Calculated values of densities of states near the Fermi level for crystals that contain germanium

The table lists the densities of states near the Fermi level of 18 crystals that contain germanium, calculated with PBE in VASP. Structure relaxation had been done earlier with PBEsol. The mean atomic mass column followed directly from each formula and was not calculated.

```
crystal	structure	mean atomic mass (u)	DOS within 0.2 eV of the Fermi level (states/eV per atom)
Co3Mo3SiGe2	P-6	71	1.274
TlGe2AsN4	I-4	60	0.685
ScWSiGe	Pmc2_1	82	0.635
YCrGe2	Cmcm	72	0.626
Ga2GeTe4	I-4m2	103	0.571
NiPd2RuGe2	P-6m2	86	0.554
PdRu3Si3Ge	Pm	71	0.487
TiPtGe2	Pmn2_1	97	0.408
HfGeSnC	R3m	95	0.383
NbW2SiGe5	Cm	95	0.313
NiPt3Si3Ge	Pm	100	0.279
PdPtSiGe	Pmc2_1	101	0.256
ZrGe2	Cmcm	79	0.250
GeP3	R-3m	41	0.216
PdPt5SiGe2	Amm2	139	0.212
Li4SiGeP4	Amm2	25	0.205
NiPdGe	P4/nmm	79	0.164
Si7Ge	R3	34	0.114
```

Of all entries, Co3Mo3SiGe2 gave the highest density of states near the Fermi level (1.274 states/eV per atom) and Si7Ge the lowest (0.114 states/eV per atom). Across the entries, the mean atomic mass and the density of states near the Fermi level varied without a clear pattern between them.